The 10 crystals of three elements in the table below were treated with TPSS in Quantum ESPRESSO, and their calculated minimum direct gaps are listed. The geometries were taken from earlier relaxations performed with PBEsol. The column for mean atomic mass requires no calculation, since it is fixed by the formula of each crystal.

```
crystal               minimum direct gap (eV)  mean atomic mass (u)
CdZnS2 (P3m1)                             1.6                 60.48
BaHF (half-Heusler)                       4.4                 52.45
Rb4Au6S5 (P31m)                           2.4                112.27
K2SiO3 (Cmc2_1)                           4.5                 25.71
LiMgP (half-Heusler)                      2.7                 20.74
Cs6BrCl5 (Cmmm)                           5.2                 87.88
Rb6BrCl5 (Cmmm)                           4.9                 64.16
NaAgCl2 (P4/mmm)                          3.6                 50.44
La3ScO6 (R3)                              4.2                 55.77
CuAgCl2 (P4/mmm)                          1.4                 60.58
```

The largest minimum direct gap in the table is that of Cs6BrCl5 (5.2 eV), and the smallest is that of CuAgCl2 (1.4 eV). No clear relationship between the minimum direct gap and the mean atomic mass is apparent in this table.